## Calculated ionisation energy, minimum direct gap and electron affinity for films with (11-20) faces

The table below lists the ionisation energy, minimum direct gap and electron affinity of 10 films with (11-20) faces, which I calculated with PBE in CP2K 2026.2. The geometries come from an earlier relaxation with PBEsol.

```
crystal,crystal structure,film,ionisation energy (eV),minimum direct gap (eV),electron affinity (eV)
CdPb3Te4(11-20),R-3m,6.7 Å,4.264,0.305,4.01
GaAlAs2(11-20),R3m,6.0 Å,5.144,0.442,4.90
BaAlSiH(11-20),P3m1,4.3 Å,3.709,0.694,3.15
Ga2AsP(11-20),P3m1,5.9 Å,5.437,1.381,4.53
Al3InN4(11-20),P3m1,6.4 Å,5.519,1.585,3.93
YScAl2N4(11-20),R-3m,6.2 Å,3.579,1.596,2.11
AlBN2(11-20),P3m1,7.1 Å,4.957,2.506,2.48
Si3Sn(11-20),P3m1,"6.0 Å, H-capped",5.168,2.578,2.98
SnC(11-20),wurtzite,"5.3 Å, H-capped",4.811,3.809,1.65
BN(11-20),wurtzite,7.6 Å,6.624,4.254,2.63
```

Minimum direct gap and electron affinity broadly move in opposite directions. Most crystals with a larger minimum direct gap have a smaller electron affinity. Not every crystal fits. Compared with YScAl2N4(11-20), Si3Sn(11-20) has a larger minimum direct gap (2.578 eV versus 1.596 eV) but a larger electron affinity (2.98 eV versus 2.11 eV). A close match in minimum direct gap does not mean a close match in electron affinity. Al3InN4(11-20) (1.585 eV) and YScAl2N4(11-20) (1.596 eV) show this, with electron affinities of 3.93 eV and 2.11 eV.